The table below gives the electronic permittivity and volume per atom of 12 crystals that contain aluminium, calculated with PBE in Quantum ESPRESSO.

```
crystal	structure	electronic relative permittivity	volume per atom (Å³)
ScAlP2	P3m1	8.788	23.495
Al2AsP	P3m1	8.837	22.162
Al2Ga2AsP3	Amm2	9.879	21.500
Al5GaP6	Pmm2	8.539	20.877
Al2CdS4	spinel	6.392	19.945
AlCuS2	I-42d	6.684	18.739
Al2S3	R-3c	7.164	17.520
ScAlN2	P-4m2	5.902	12.562
YScAlInN4	Pmm2	8.440	12.229
ScAl3N4	P-43m	5.338	11.605
Ga3AlN4	P3m1	5.567	11.486
LuAlO3	R3c	3.878	10.224
```

At 9.879, the electronic permittivity of Al2Ga2AsP3 exceeds that of every other entry, and at 3.878, the electronic permittivity of LuAlO3 is below all the rest. The electronic permittivity and the volume per atom broadly rise together: entries whose electronic permittivity is higher mostly have a volume per atom that is larger too. An exception is YScAlInN4 compared with Al2CdS4: although the electronic permittivity of YScAlInN4 is higher (8.440 against 6.392), its volume per atom is smaller (12.229 Å³ against 19.945 Å³). PBE usually gives volumes slightly larger than measured, and so densities slightly too low.